The table below lists density of states near the Fermi level and defect formation energy for 8 point defects in crystals that contain palladium. All values were calculated with LDA in Quantum ESPRESSO.

| crystal | crystal structure | defect | DOS within 0.4 eV of the Fermi level (states/eV per atom) | defect formation energy (eV) |
|---|---|---|---|---|
| SrPd5 | P6/mmm | O interstitial, cell of 37 atoms | 0.8 | -0.96 |
| TiMnPd2Sb2 | R3m | Sb vacancy (site 2 of 2), cell of 23 atoms | 0.5 | 3.83 |
| PdTeSe | P3m1 | Pd vacancy, cell of 26 atoms | 0.4 | 1.58 |
| TiPd2PtSi4 | Pm | Si-on-Pt antisite, cell of 32 atoms | 0.4 | 2.46 |
| Co3PdSi8 | Cmmm | Si vacancy (next to 4 Co and 6 Si), cell of 23 atoms | 0.4 | 2.75 |
| Cu7Pd | Pmmm | Cu-on-Pd antisite, cell of 32 atoms | 0.3 | 0.22 |
| PdPtSi2 | Pmn2_1 | Si-on-Pt antisite, +1.6% biaxial strain in the (001) plane, cell of 32 atoms | 0.3 | 3.07 |
| PdAs2 | Pa-3 | Pd-on-As antisite, cell of 24 atoms | 0.3 | 1.03 |

In this table the defect formation energy and the density of states near the Fermi level show no clear relation. The defect formation energy ranges from -0.96 eV for the O interstitial in SrPd5 to 3.83 eV for the Sb vacancy in TiMnPd2Sb2. Mean defect formation energy: 2.76 eV for the 3 crystals that contain silicon, 1.14 eV for the rest. Note on defects: neutral charge, with atoms exchanged with the pure elements.